For 6 crystals of space group P-3m1, the density, volume per atom and lattice parameter c given below were calculated at the PBEsol+SOC level using the unnamed plane-wave code.

| crystal | density (g/cm³) | volume per atom (Å³) | c (Å) |
|---|---|---|---|
| Mg3As2 | 3.5 | 21.00 | 6.6829 |
| Mg3Sb2 | 4.1 | 25.75 | 7.1771 |
| Ti3CN2 | 5.4 | 9.49 | 7.3324 |
| Mg3Bi2 | 5.9 | 27.74 | 7.3367 |
| Hf3CN2 | 13.6 | 11.68 | 7.8404 |
| Zr3CN2 | 7.2 | 12.12 | 7.9395 |

- As a rule, though not without exception, the crystals with a higher density also show a larger lattice parameter c.
- The tendency does not hold for Hf3CN2 compared with Zr3CN2. Although the density of Hf3CN2 is higher, 13.6 g/cm³ as opposed to 7.2 g/cm³, its lattice parameter c of 7.8404 Å is smaller than the 7.9395 Å of Zr3CN2.
- The 3 crystals that contain carbon have a mean lattice parameter c of 7.7041 Å, compared with 7.0656 Å for the rest.